**Summary of effective hole mass, band gap and effective electron mass across crystals that contain phosphorus**

Below are effective hole mass, band gap and effective electron mass of 10 crystals that contain phosphorus. All values come from PBE calculations run in VASP 6.6.1.

| crystal | hole mass (mₑ) | band gap (eV) | electron mass (mₑ) |
|---|---|---|---|
| Na3PS4 (P-42_1c) | 1.065 | 2.28 | 0.65 |
| AlBP2 (Pm) | 0.364 | 0.66 | 0.38 |
| GaB2P3 (I-4m2) | 0.261 | 0.51 | 0.34 |
| Y2In3BP6 (Cm) | 0.366 | 0.30 | 0.32 |
| Al5P4N (R3m) | 0.380 | 0.58 | 0.21 |
| AlGa5P6 (R3) | 0.272 | 1.39 | 0.17 |
| Na5SrCaP3 (I-4m2) | 0.848 | 0.65 | 0.16 |
| AlGaIn2P4 (R3m) | 0.190 | 0.82 | 0.10 |
| AlGaInAsP2 (Pmm2) | 0.191 | 1.05 | 0.09 |
| Al4In3As6P (Cm) | 0.144 | 0.75 | 0.06 |

Where the effective electron mass is larger, the effective hole mass is larger in most cases. Not every pair follows this. For GaB2P3 the effective electron mass is 0.34 mₑ, for Na5SrCaP3 it is 0.16 mₑ, yet the effective hole mass of GaB2P3, at 0.261 mₑ, is smaller than the 0.848 mₑ of Na5SrCaP3. Of the entries, 6 contain aluminium. Their effective electron mass averages 0.17 mₑ, that of the others 0.37 mₑ.